Calculated band gap and electron affinity of films that contain fluorine

The table lists band gap and electron affinity for 12 films that contain fluorine, calculated with LDA in SIESTA. The structures used here were relaxed with PBEsol in advance.

<table>
<tr><th>crystal</th><th>crystal structure</th><th>film</th><th>band gap (eV)</th><th>electron affinity (eV)</th></tr>
<tr><td>CaF2(010)</td><td>Pnma</td><td>3.6 Å</td><td>8.03</td><td>1.31</td></tr>
<tr><td>CsKSiF6(110)</td><td>F-43m</td><td>12.1 Å</td><td>6.77</td><td>1.22</td></tr>
<tr><td>CsHF2(100)</td><td>I4/mcm</td><td>6.1 Å</td><td>6.77</td><td>0.93</td></tr>
<tr><td>Li2ZrF6(10-10)</td><td>P-31m</td><td>4.3 Å</td><td>6.72</td><td>2.06</td></tr>
<tr><td>KF(001)</td><td>rock salt</td><td>15.9 Å</td><td>5.80</td><td>0.37</td></tr>
<tr><td>MgF2(110)</td><td>rutile</td><td>16.4 Å</td><td>5.69</td><td>3.36</td></tr>
<tr><td>MgCdF4(100)</td><td>Cmmm</td><td>7.0 Å</td><td>3.66</td><td>4.99</td></tr>
<tr><td>Mg3HF5(110)</td><td>–</td><td>10 Å, H at the surface</td><td>3.33</td><td>2.53</td></tr>
<tr><td>InF3(11-20)</td><td>R-3c</td><td>10.8 Å</td><td>2.61</td><td>7.13</td></tr>
<tr><td>Mg3ClF5(110)</td><td>–</td><td>10 Å, Cl at the surface</td><td>2.47</td><td>4.05</td></tr>
<tr><td>Mg3BrF5(110)</td><td>–</td><td>10 Å, Br at the surface</td><td>0.86</td><td>4.12</td></tr>
<tr><td>Ge3F(111)</td><td>–</td><td>10 Å, H-capped, F at the surface</td><td>0.19</td><td>7.04</td></tr>
</table>

The largest band gap belongs to CaF2(010) (8.03 eV), the smallest to Ge3F(111) (0.19 eV). As band gap rises, electron affinity mostly falls.

Compare CaF2(010) with KF(001). With 8.03 eV, CaF2(010) has the larger band gap (against 5.80 eV), yet its electron affinity of 1.31 eV is larger than the 0.37 eV of KF(001). For KF(001) and MgF2(110), band gap is nearly equal (5.80 eV against 5.69 eV), while electron affinity differs clearly (0.37 eV against 3.36 eV).